The table holds calculated band gaps of 10 crystals that contain magnesium. Method: PBE. Program: FLEUR. The structures used here come from a relaxation with PBEsol. That step came first. The mean atomic mass comes from the formula, not from the calculations. With PBE, calculated band gaps are usually too small compared with measurement. The calculations say nothing about whether each crystal can be made. Some of them exist only on paper.

```
crystal      structure  band gap (eV)  mean atomic mass (u)
Mg3In2            R-3m          0.000                  60.5
Mg3Cd       Cu3Au type          0.000                  46.3
Mg3Pd       Cu3Au type          0.000                  44.8
MgNi2Sn        Heusler          0.000                  65.1
Mg3SbAs           P2/m          0.385                  53.9
MgHgS2          P6_3mc          0.805                  72.3
Mg2HgTe2Se       I-4m2          0.833                  97.2
Mg2ZnCdSe4        P3m1          1.318                  67.8
BaMgFeH6         F-43m          1.498                  24.8
MgSc4ZnO8        F-43m          3.650                  28.4
```

The band gap varies without clear relation to the mean atomic mass.